# Computed substitution energy and density of states near the Fermi level for point defects in crystals that contain boron

Below are 9 point defects in crystals that contain boron. For each one the table gives the substitution energy and density of states near the Fermi level, as calculated with r2SCAN in GPAW 26.7.0.

```
crystal   crystal structure                      defect  substitution energy (eV)  DOS within 0.4 eV of the Fermi level (states/eV per atom)
TaB2                 P6/mmm  Pb-doped, cell of 24 atoms                      8.47                                                       0.35
MoB2                 P6/mmm  Cl-doped, cell of 24 atoms                      4.50                                                       0.39
YB2                  P6/mmm  La-doped, cell of 24 atoms                      1.74                                                       0.33
HfB2                 P6/mmm   Y-doped, cell of 54 atoms                      1.26                                                       0.07
ZrB2                 P6/mmm  Ta-doped, cell of 24 atoms                      1.05                                                       0.14
RuB2                   Pmmn  Fe-doped, cell of 24 atoms                      0.80                                                       0.25
InB2As2P               P3m1  Si-doped, cell of 24 atoms                      0.70                                                       0.18
Nb3B2                P4/mbm   W-doped, cell of 30 atoms                      0.55                                                       0.28
V5SiB2               I4/mcm   O-doped, cell of 32 atoms                     −0.68                                                       0.37
```

No clear pattern connects density of states near the Fermi level with substitution energy across the table. At the top end of the density of states near the Fermi level range sits Cl-doped MoB2 with 0.39 states/eV per atom, and at the bottom end sits Y-doped HfB2 with 0.07 states/eV per atom.

The defects here carry no charge. Energies are given for atoms exchanged with the pure elements.